The table below collects the formation energy, Young's modulus and transverse speed of sound of 7 crystals that contain ruthenium, all of them calculated with SevenNet-0 in SevenNet.

| crystal | structure | formation energy (eV/atom) | Young's modulus (GPa) | transverse speed of sound (km/s) |
|---|---|---|---|---|
| Sr2ZrRuO6 | P4/mmm | −2.4838 | 177 | 3.457 |
| Zr2TaRuO8 | Imm2 | −2.6353 | 167 | 3.061 |
| Ca3Ru2O7 | I4/mmm | −1.9286 | 106 | 2.848 |
| Al6CoNiRu4 | Cmmm | −0.7031 | 146 | 2.732 |
| Al4Ni3Ru | P4/mmm | −0.7109 | 114 | 2.530 |
| MnNiPtRu | Pmmm | −0.1104 | 175 | 2.238 |
| AlRhRu | Pmmm | 0.0810 | 99 | 2.172 |

A tendency can be seen between the two properties, in that a higher formation energy usually comes with a lower transverse speed of sound. Compare Sr2ZrRuO6 and Zr2TaRuO8. Although the formation energy of Sr2ZrRuO6 is higher (−2.4838 eV/atom against −2.6353 eV/atom), its transverse speed of sound (3.457 km/s) is higher than the 3.061 km/s of Zr2TaRuO8. Among these crystals the formation energy is highest for AlRhRu, at 0.0810 eV/atom, and lowest for Zr2TaRuO8, at −2.6353 eV/atom.